### Crystals of space group P3m1 and their volume per atom, maximum zone-centre phonon frequency without LO shift and formation energy

We calculated the volume per atom, maximum zone-centre phonon frequency without LO shift and formation energy of 8 crystals of space group P3m1 with MACE-MPA-0, using MACE. The results are given in the table. Unlike the other columns, the mean atomic mass comes from the formula, not from the calculations.

| crystal | volume per atom (Å³) | mean atomic mass (u) | max. phonon at Γ, no LO shift (cm⁻¹) | formation energy (eV/atom) |
|---|---|---|---|---|
| ZrSi2GeO8 | 21.491 | 29.00 | 1127.6 | -2.6825 |
| In3CuAg2Au9 | 21.019 | 159.77 | 172.4 | -0.0295 |
| SiSn3C2 | 19.014 | 68.04 | 864.9 | 0.4167 |
| TaVMo | 15.858 | 109.28 | 228.8 | -0.0539 |
| Cu7Ag2Sn3 | 15.702 | 84.72 | 176.7 | 0.0778 |
| Hf2Si6GeC7 | 12.883 | 42.64 | 843.2 | -0.0983 |
| ZrHfMoN3 | 11.389 | 67.95 | 572.0 | -1.2100 |
| TiNb4VN6 | 10.354 | 46.21 | 519.6 | -1.0855 |

ZrSi2GeO8 has the largest volume per atom, at 21.491 Å³, and TiNb4VN6 the smallest, at 10.354 Å³. The formation energy and the volume per atom show no clear relation in this table. Calculations of this kind do not establish that all these crystals can be made. Some of them exist only on paper.